# Films with (0001) faces: surface energy and net spin moment per atom

This table holds calculated surface energy and net spin moment per atom for 10 films with (0001) faces. The method was PBEsol, and the program FLEUR MaX-R8.1.

| crystal | crystal structure | film | surface energy (J/m²) | net moment per atom (μB) |
|---|---|---|---|---|
| Co2Ni(0001) | CdI2 type | 18.0 Å | 2.722 | 1.310 |
| Fe3Ni2(0001) | R-3m | 12.1 Å | 2.627 | 1.907 |
| Co(0001) | hcp | 7.9 Å | 2.529 | 1.658 |
| CoNi2(0001) | CdI2 type | 6.0 Å | 2.195 | 1.062 |
| Mn3Sn(0001) | P6_3/mmc | 6.4 Å | 1.949 | 1.463 |
| Fe3Sn(0001) | P6_3/mmc | 4.3 Å | 1.637 | 1.823 |
| Pr(0001) | hcp | 5.6 Å | 1.018 | 2.498 |
| Gd2O3(0001) | P-3m1 | 17.5 Å | 0.863 | 2.800 |
| Ce2O3(0001) | P-3m1 | 11.9 Å | 0.811 | 0.400 |
| EuMg2Bi2(0001) | P-3m1 | 7.6 Å | 0.551 | 1.394 |

Of all entries, Gd2O3(0001) has the largest net spin moment per atom (2.800 μB) and Ce2O3(0001) the smallest (0.400 μB). A plot of the surface energy against the net spin moment per atom for these crystals would show no clear trend.